**Crystals of two elements, calculated density, mean nearest-neighbour distance, formation energy and density of states at the Fermi level**

The table below gives the density, mean nearest-neighbour distance, formation energy and density of states at the Fermi level of 6 crystals of two elements, which I calculated with PBEsol in the unnamed code.

```
crystal,structure,density (g/cm³),mean nearest-neighbour distance (Å),formation energy (eV/atom),DOS at the Fermi level (states/eV per atom)
Al3Sn,I4/mmm,4.4,2.98,0.13,0.4
ScN,rock salt,4.4,2.23,-2.07,0.0
GdCu5,P6/mmm,9.1,2.54,-0.18,0.6
MoC2,I4/mmm,7.4,1.67,0.87,0.5
AlP,rock salt,3.0,2.52,-0.37,0.3
LuSe,rock salt,9.9,2.78,-1.62,0.5
```

The mean nearest-neighbour distance ranges from 1.67 Å for MoC2 to 2.98 Å for Al3Sn. The density of states at the Fermi level and the mean nearest-neighbour distance do not follow each other in any clear way here.